I calculated the elastic constant C12, shear modulus and density of 13 crystals of space group I4/mmm that contain germanium with PET-OMat-S in UPET 0.3.1 and list the results in the table below.

| crystal | C12 (GPa) | shear modulus (GPa) | density (g/cm³) |
|---|---|---|---|
| WGe2 | 112 | 123.8 | 11.793 |
| HfTaGe | 169 | 72.7 | 12.989 |
| Pt8Si3Ge | 106 | 58.3 | 14.786 |
| ZrAgGe | 109 | 55.3 | 8.020 |
| HfAgGe | 118 | 54.5 | 10.812 |
| GdFe2Ge2 | 57 | 52.2 | 8.341 |
| Ga2Fe9Ge | -6 | 45.0 | 8.408 |
| TiAgGe | 114 | 44.8 | 7.383 |
| YScGe | 41 | 43.9 | 4.879 |
| GdHf2Ge2 | 73 | 35.4 | 10.050 |
| TaNbGe | 184 | 33.0 | 10.918 |
| CoNi2Ge6 | 107 | 31.4 | 7.355 |
| Li2GeN2 | 9 | 14.6 | 2.557 |

Pt8Si3Ge shows the highest density in the table, 14.786 g/cm³, while Li2GeN2 shows the lowest, 2.557 g/cm³. As a rule, though not without exceptions, the crystals with a higher shear modulus are also those whose density is higher.

An exception is found for ZrAgGe and TaNbGe: the shear modulus of ZrAgGe is higher (55.3 GPa against 33.0 GPa), yet its density is lower (8.020 g/cm³ against 10.918 g/cm³). Along the series TiAgGe 7.383 g/cm³, ZrAgGe 8.020 g/cm³, HfAgGe 10.812 g/cm³, the density rises at every step.